The table below lists the Young's modulus, basal-plane product of resistivity and mean free path, minimum optical phonon frequency and basal-plane Drude plasma energy of 7 crystals of space group I4/mmm, all calculated with PBEsol in the unnamed plane-wave code.

```
crystal   Young's modulus (GPa)  basal-plane product of resistivity and mean free path (×10⁻¹⁶ Ω m²)  min. optical phonon at Γ (cm⁻¹)  basal-plane Drude plasma energy (eV)
Ti2VC3                    493.9                                                               11.822                            258.6                                  4.37
Nb2CuRu                   132.1                                                                7.611                            147.3                                  5.90
TiNbAl2                   164.0                                                               10.956                            161.8                                  4.53
HfRu2Si2                  221.2                                                               15.728                             83.1                                  4.55
LaC2                       97.0                                                               14.091                            288.1                                  5.36
TaNb2                     131.1                                                                4.237                            152.4                                  8.57
Ta3Cu2                    193.2                                                                8.572                             98.5                                  5.37
```

As a loose trend, the basal-plane product of resistivity and mean free path is smaller in those crystals whose basal-plane Drude plasma energy is higher. One pair that breaks the pattern is HfRu2Si2 and Ti2VC3. Although HfRu2Si2 has a higher basal-plane Drude plasma energy (4.55 eV, compared with 4.37 eV for Ti2VC3), its basal-plane product of resistivity and mean free path is larger (15.728 ×10⁻¹⁶ Ω m², compared with 11.822 ×10⁻¹⁶ Ω m²).

LaC2 and TiNbAl2 break the pattern too: LaC2 has the higher basal-plane Drude plasma energy (5.36 eV against 4.53 eV), yet its basal-plane product of resistivity and mean free path, at 14.091 ×10⁻¹⁶ Ω m², is larger than that of TiNbAl2 (10.956 ×10⁻¹⁶ Ω m²). HfRu2Si2 has the largest basal-plane product of resistivity and mean free path in the table, 15.728 ×10⁻¹⁶ Ω m², and TaNb2 the smallest basal-plane product of resistivity and mean free path, 4.237 ×10⁻¹⁶ Ω m².